Here we collect the density, band gap and maximum zone-centre phonon frequency without LO shift of 20 crystals that contain oxygen. The values come from calculations with r2SCAN+D3(BJ)-ATM, run in the unnamed plane-wave code. The mean atomic mass is not a calculated result. It follows from the formula.

| crystal | mean atomic mass (u) | density (g/cm³) | band gap (eV) | max. phonon at Γ, no LO shift (cm⁻¹) |
|---|---|---|---|---|
| NbPO4 (Cmcm) | 31 | 4.754 | 0.00 | 1069.20 |
| MgCO3 (R-3c) | 17 | 3.042 | 5.83 | 1462.22 |
| V2O5 (Pmmn) | 26 | 3.454 | 2.13 | 1047.99 |
| K2TaBiO6 (Fm-3m) | 56 | 6.984 | 1.21 | 848.46 |
| MgGeO3 (R-3) | 29 | 4.998 | 4.92 | 719.37 |
| ScInO3 (R3c) | 42 | 5.677 | 3.54 | 642.83 |
| RbKNb2O6 (R3m) | 41 | 5.098 | 2.84 | 888.47 |
| CaAlAsO (P6_3mc) | 39 | 3.581 | 2.53 | 801.88 |
| CaInAsO (P6_3mc) | 61 | 4.856 | 1.34 | 569.44 |
| MgSiO3 (C2/m) | 20 | 3.372 | 5.53 | 1055.28 |
| YV2AlO8 (I-4) | 29 | 4.575 | 2.44 | 862.09 |
| HfO2 (P2_1/c) | 70 | 10.157 | 4.60 | 773.63 |
| Sr2TiO4 (I4/mmm) | 41 | 5.050 | 2.44 | 568.86 |
| ZnAlNO (Pmc2_1) | 31 | 4.639 | 2.51 | 786.81 |
| ZnO (wurtzite) | 41 | 5.760 | 1.25 | 550.41 |
| Ba2NbAlO6 (P4/mmm) | 49 | 6.369 | 0.70 | 690.73 |
| AlGaO3 (C2/m) | 29 | 4.827 | 4.28 | 811.56 |
| ZnCdO2 (P-4m2) | 52 | 6.329 | 0.37 | 515.22 |
| CsTaO3 (cubic perovskite) | 72 | 8.697 | 2.27 | 433.08 |
| SrCaHf2O6 (Cmmm) | 58 | 7.266 | 4.28 | 798.11 |

The mean atomic mass tends to fall as the maximum zone-centre phonon frequency without LO shift rises. When the maximum zone-centre phonon frequency without LO shift is higher, the mean atomic mass is mostly lower. K2TaBiO6 and MgGeO3 go against this trend. K2TaBiO6 has the higher maximum zone-centre phonon frequency without LO shift of the two, 848.46 cm⁻¹ against 719.37 cm⁻¹. Yet its mean atomic mass is higher: 56 u against 29 u.